For a first look at crystals that contain titanium, the table shows the mean nearest-neighbour distance and density of 7 of them, as calculated with TPSS in VASP. The mean atomic mass is worked out from the formula, not from the calculations.

```
crystal             structure  mean atomic mass (u)  mean nearest-neighbour distance (Å)  density (g/cm³)
TiPbSe3      cubic perovskite                 98.40                               2.6991            6.594
HfTiSiGe                   Pm                 81.77                               2.6272            8.245
TiRuBi2O6                C2/m                 66.29                               2.0471            8.748
Ti3Al6CuPt2              Imm2                 63.27                               2.6887            6.994
Sr2HfTiO6              P4/mmm                 49.76                               2.1477            6.291
Ba3ZrTi2O9               Amm2                 49.53                               2.1220            5.973
TiO                      C2/m                 31.93                               2.0406            4.943
```

The highest density belongs to TiRuBi2O6 (8.748 g/cm³), and the lowest to TiO (4.943 g/cm³). There is a tendency here: a higher mean atomic mass usually goes along with a higher density. Here is one case that does not fit: the mean atomic mass is 98.40 u for TiPbSe3 and 66.29 u for TiRuBi2O6, while the density is 6.594 g/cm³ for TiPbSe3 and 8.748 g/cm³ for TiRuBi2O6, so TiPbSe3 has the lower density of the two. Why is TiPbSe3 the less dense of the two, even though its atoms are heavier? Each atom takes up more room: 24.8 Å³ against 12.6 Å³ for TiRuBi2O6. Density is the mean atomic mass divided by the volume per atom, so the extra room more than makes up for the extra mass.